The table lists the elastic constant C44, shear modulus and elastic constant C13 of 9 crystals that contain mercury, calculated with PET-OMat-S+D3(BJ) in UPET.

| crystal | structure | C44 (GPa) | shear modulus (GPa) | C13 (GPa) |
|---|---|---|---|---|
| CdHg3I8 | P-42m | 7.58 | 5.91 | 11.1 |
| Cd3HgTe3S | R3m | 11.08 | 12.84 | 20.9 |
| Cd3HgSe3S | R3m | 12.08 | 13.81 | 37.5 |
| Cd4HgS5 | R3m | 14.17 | 16.53 | 41.0 |
| Zn3HgTe4 | P3m1 | 15.52 | 17.93 | 28.0 |
| Hg5TeSe4 | I-4m2 | 19.63 | 13.32 | 41.2 |
| Hg5Te4Se | I-4 | 19.97 | 13.30 | 34.9 |
| Cu2HgGeTe4 | I-42m | 25.82 | 17.86 | 45.2 |
| Zn2HgTe2Se | I-4m2 | 27.63 | 19.66 | 40.7 |

The elastic constant C44 and the shear modulus largely increase together: the higher the shear modulus, the higher the elastic constant C44 in most cases. An exception to this tendency is Cd4HgS5: its shear modulus is higher than that of Hg5Te4Se (16.53 GPa against 13.30 GPa), yet its elastic constant C44 is lower (14.17 GPa against 19.97 GPa). Of the crystals listed, 4 contain cadmium. Their mean elastic constant C44 is 11.23 GPa, against 21.71 GPa for the remaining entries.